The table lists density, volume per atom and effective hole mass for 11 crystals of three elements, calculated with SCAN in GPAW. Unlike the other values, the mean atomic mass is not computed. It is derived from the formula.

\begin{tabular}{lrrrr}
\hline
crystal & density (g/cm³) & volume per atom (Å³) & hole mass (mₑ) & mean atomic mass (u) \\
\hline
NaSbN2 (R-3m) & 5.77 & 12.441 & 1.8 & 43 \\
HfSnO3 (cubic perovskite) & 8.25 & 13.904 & 0.4 & 69 \\
KNO3 (R3m) & 2.27 & 14.802 & 3.4 & 20 \\
SrCaO2 (R-3m) & 4.29 & 15.452 & 0.9 & 40 \\
ZnBeS2 (P-4m2) & 3.42 & 16.817 & 0.5 & 35 \\
NaGaS2 (I-42d) & 2.85 & 22.807 & 0.7 & 39 \\
Al2SbP (P-4m2) & 3.50 & 24.482 & 0.3 & 52 \\
Al2SbAs (P-4m2) & 4.02 & 25.858 & 0.2 & 63 \\
Cd3TeSe2 (I-4m2) & 5.67 & 30.398 & 0.2 & 104 \\
CsPbCl3 (cubic perovskite) & 4.13 & 35.905 & 0.2 & 89 \\
CsPbI3 (cubic perovskite) & 4.75 & 50.451 & 0.1 & 144 \\
\hline
\end{tabular}

Effective hole mass and volume per atom tend to move in opposite directions: where effective hole mass is larger, volume per atom is mostly smaller. The tendency does not hold for SrCaO2 and HfSnO3. Although the effective hole mass of SrCaO2 (0.9 mₑ) is larger than that of HfSnO3 (0.4 mₑ), its volume per atom (15.452 Å³) is larger than that of HfSnO3 (13.904 Å³).

Of the crystals listed, KNO3 has the largest effective hole mass and CsPbI3 the smallest. The mean effective hole mass is 1.6 mₑ among the 3 crystals that contain oxygen and 0.5 mₑ among the others.